For 8 crystals that contain arsenic, effective hole mass and effective electron mass were calculated with PBE+D3 using GPAW. The results are given below. Structural relaxation was performed separately, with PBE. Mean atomic masses are obtained from the formulas, not from the calculations.

```
crystal              hole mass (mₑ)  electron mass (mₑ)  mean atomic mass (u)
Al2AsP (Pm)                   0.286                0.32                  40.0
Al4GaInAs4P2 (Pmm2)           0.217                0.11                  54.5
AlGa3In2AsP5 (P1)             0.184                0.09                  58.0
Al2SbAs (R3m)                 0.176                0.08                  62.7
Ga2AsP (P-4m2)                0.129                0.06                  61.3
AlGa3In2As3P3 (P1)            0.132                0.06                  65.3
Ga4In4As3P5 (Cm)              0.072                0.03                  69.9
AlGa3In2As5P (P1)             0.072                0.03                  72.6
```

Mean effective electron mass: 0.06 mₑ for the 5 crystals that contain indium, 0.15 mₑ for the remaining crystals. Crystals with a larger effective electron mass mostly have a larger effective hole mass as well.